**Table of density of states near the Fermi level, distance to the site's neighbours and substitution energy for point defects in crystals that contain carbon**

This table covers 16 point defects in crystals that contain carbon. For each crystal it gives the density of states near the Fermi level, distance to the site's neighbours and substitution energy. The values come from calculations with r2SCAN, run in the unnamed plane-wave code.

```
crystal    crystal structure                      defect  DOS within 0.4 eV of the Fermi level (states/eV per atom)  mean distance to neighbours (Å)  substitution energy (eV)
YC2                   I4/mmm   B-doped, cell of 24 atoms                                                        0.2                            1.397                      0.54
MoSi3C4                 P3m1  Sb-doped, cell of 32 atoms                                                        0.3                            2.065                      3.41
TiCrC2                  R-3m  Mo-doped, cell of 28 atoms                                                        0.5                            2.115                     -0.51
Ta2NbC3                P-3m1  Ti-doped, cell of 24 atoms                                                        0.3                            2.217                     -0.97
NbW2Mo2C5               P3m1  Ti-doped, cell of 40 atoms                                                        0.4                            2.222                      0.35
Ti3WC4                  R-3m  Hf-doped, cell of 32 atoms                                                        0.3                            2.226                      0.21
ZrHfAl4C5                R3m  Hg-doped, cell of 33 atoms                                                        0.2                            2.258                      5.75
Hf8CN4                  R-3m   O-doped, cell of 26 atoms                                                        0.4                            2.283                     -0.92
Ti4C3N                 Pm-3m   S-doped, cell of 32 atoms                                                        0.3                            2.325                      2.16
Hf5C2N3                 R-3m   O-doped, cell of 30 atoms                                                        0.2                            2.377                     -1.54
Zr4HfC2N3                 Cm   O-doped, cell of 30 atoms                                                        0.3                            2.381                     -3.07
HfNb3C2N2              P-6m2   S-doped, cell of 32 atoms                                                        0.4                            2.418                      2.53
ZrHfC                 Pmn2_1   Y-doped, cell of 24 atoms                                                        0.6                            2.424                      1.10
Zr8C3N5                   Cm  Si-doped, cell of 48 atoms                                                        0.3                            2.475                      3.64
VGaC2                   P3m1  Hg-doped, cell of 32 atoms                                                        0.3                            2.565                      2.71
TaW2C                   R-3m  Al-doped, cell of 28 atoms                                                        0.5                            2.942                     -0.51
```

Hg-doped ZrHfAl4C5 has the highest substitution energy in the table, at 5.75 eV. O-doped Zr4HfC2N3 has the lowest, at -3.07 eV. Knowing the substitution energy of a crystal here says little about its density of states near the Fermi level. We consider neutral defects only. Each energy assumes that atoms are exchanged with the pure elements.